Calculated electron affinity, effective hole mass, ionisation energy and effective electron mass for sheets that contain selenium

The following 8 sheets that contain selenium were calculated with LDA in VASP. The table gives their electron affinity, effective hole mass, ionisation energy and effective electron mass. The calculations use geometries relaxed earlier with PBE+D3(BJ).

| crystal | form | electron affinity (eV) | hole mass (mₑ) | ionisation energy (eV) | electron mass (mₑ) |
|---|---|---|---|---|---|
| GaSe | 4 layers | 4.5 | 1.78 | 5.4 | 0.12 |
| GaInSeS | 2 layers | 5.0 | 1.89 | 6.0 | 0.16 |
| As4Se3S3 | 2 layers | 4.7 | 0.39 | 5.5 | 0.16 |
| InSe | single layer | 4.7 | 3.72 | 6.2 | 0.17 |
| Sn2SeS3 | 2 layers | 5.6 | 0.44 | 6.6 | 0.36 |
| WSeS | 2 layers | 4.1 | 1.02 | 5.3 | 0.60 |
| MoSe2 | 2 layers | 4.3 | 1.32 | 5.3 | 0.66 |
| As2Se3 | 2 layers | 4.3 | 0.36 | 5.3 | 1.02 |

The largest and smallest values of electron affinity are found for Sn2SeS3 (5.6 eV) and WSeS (4.1 eV) respectively. Crystals with a higher ionisation energy tend to have a larger electron affinity as well, though not without exception. Compare InSe and GaInSeS: the ionisation energy is 6.2 eV for InSe and 6.0 eV for GaInSeS, so InSe has the higher ionisation energy. Its electron affinity is nevertheless smaller, at 4.7 eV against 5.0 eV.